For 13 point defects in crystals that contain indium, the change in volume per atom and distance to the site's neighbours given below were obtained from r2SCAN calculations carried out in the unnamed code.

```
crystal	crystal structure	defect	change in volume (%)	mean distance to neighbours (Å)
In5Bi2P3	I-4m2	10% Si	-2.4	2.49
Al2In2BiP3	Pm	Si-doped, cell of 32 atoms	-2.1	2.48
In	I4/mmm	12.5% Gd	-1.7	3.32
In2Au	antifluorite	Pd-doped, cell of 24 atoms	-1.6	2.77
Sc3InN4	C2/m	Al-doped, cell of 48 atoms	-1.5	2.17
AgInTe2	I-42d	Sb-doped, cell of 32 atoms	-0.3	2.76
InB3Sb2P2	R3m	Sn-doped, cell of 32 atoms	0.1	2.44
Ga4In2Sb3P3	Pmm2	Sn-doped, cell of 24 atoms	0.3	2.75
In7As5P2	R3m	20% Ge	0.3	2.68
InS	Pnnm	6.25% Te	0.9	2.83
In3CuAs2Te2	P-4m2	Hg-doped, cell of 32 atoms	2.8	2.83
InO	I4/mmm	10% Pb	3.7	2.31
Ga4InCu3O8	Pmm2	Pb-doped, cell of 32 atoms	5.5	2.20
```

Neither a rising nor a falling trend of the change in volume per atom with the distance to the site's neighbours can be identified in these data. A similar distance to the site's neighbours does not imply a similar change in volume per atom: Al-doped Sc3InN4 and Pb-doped Ga4InCu3O8 agree closely in distance to the site's neighbours (2.17 Å and 2.20 Å), yet their changes in volume per atom are −1.5 % and 5.5 %. With 3.32 Å, In with 12.5% Gd has the largest distance to the site's neighbours of all entries, whereas the distance to the site's neighbours of Al-doped Sc3InN4, 2.17 Å, is the smallest.